Volume per atom and density for a set of crystals that contain sulfur

For 16 crystals that contain sulfur, the volume per atom and density were calculated with PBE using VASP and are given below. The mean atomic mass listed in the table is obtained from the formula alone.

| crystal | volume per atom (Å³) | density (g/cm³) | mean atomic mass (u) |
|---|---|---|---|
| BaCaS2 (R-3m) | 28.3 | 3.5 | 60 |
| SnTeS4 (Cmmm) | 25.5 | 4.1 | 62 |
| Ge4S (Pmma) | 24.7 | 4.3 | 65 |
| CdZnS2 (I-42d) | 23.0 | 4.4 | 60 |
| BeS (P4/mmm) | 13.5 | 2.5 | 21 |
| BiS4 (P4/mmm) | 32.9 | 3.4 | 67 |
| Zn2S (P-4m2) | 19.1 | 4.7 | 54 |
| PtPbS3 (cubic perovskite) | 21.9 | 7.6 | 100 |
| Al3S4I (R-3m) | 21.7 | 3.2 | 42 |
| Cs3Ge2S3 (Pm-3m) | 35.8 | 3.7 | 80 |
| ZrSn2S3 (R-3m) | 23.9 | 4.9 | 71 |
| SnS3 (P4/mmm) | 18.8 | 4.8 | 54 |
| ScS4 (Im-3m) | 20.9 | 2.8 | 35 |
| Cd4S3 (P-43m) | 25.0 | 5.2 | 78 |
| RuS2 (P6_3/mmc) | 19.4 | 4.7 | 55 |
| Zr2SeS2 (P4/mmm) | 23.7 | 4.6 | 65 |

Crystals with a higher mean atomic mass tend to have a larger volume per atom as well. The tendency is not followed by PtPbS3 and BaCaS2. Although the mean atomic mass of PtPbS3 is higher (100 u against 60 u), its volume per atom is smaller than that of BaCaS2 (21.9 Å³ against 28.3 Å³). The largest volume per atom in the table is found for Cs3Ge2S3 (35.8 Å³), the smallest for BeS (13.5 Å³). Slightly too low densities are usually obtained with PBE, since the volumes it gives are slightly larger than measured ones.